Tabulated formation energy and minimum optical phonon frequency of crystals of space group P3m1 that contain nitrogen

Calculations with PET-MAD-S 1.6, carried out in UPET 0.3.1, provide the formation energy and minimum optical phonon frequency of the 7 crystals of space group P3m1 that contain nitrogen listed below.

| crystal | formation energy (eV/atom) | min. optical phonon at Γ (cm⁻¹) |
|---|---|---|
| B4PN3 | -0.71 | 230.8 |
| TaNb2VN4 | -1.34 | 114.5 |
| Al3GaB2N6 | -1.06 | 104.8 |
| ZrWMo4N6 | -0.62 | 78.8 |
| Ga3InN4 | -0.48 | 78.6 |
| W2MoN3 | -0.19 | 30.3 |
| Al3GaP2N6 | -0.53 | -419.3 |

The formation energy tends to decrease as the minimum optical phonon frequency increases. Crystals whose minimum optical phonon frequency is higher mostly show a lower formation energy. One exception is B4PN3, compared with TaNb2VN4. Although the minimum optical phonon frequency of B4PN3 is higher (230.8 cm⁻¹ against 114.5 cm⁻¹), its formation energy (-0.71 eV/atom) is higher than that of TaNb2VN4 (-1.34 eV/atom). The formation energy ranges from -1.34 eV/atom for TaNb2VN4 to -0.19 eV/atom for W2MoN3. Where a frequency in this table is negative, it represents an imaginary mode. A structure with such a mode is not stable in this form. Not every crystal considered here is necessarily one that can be made. Calculations of this kind do not decide that, and some of the crystals exist only on paper.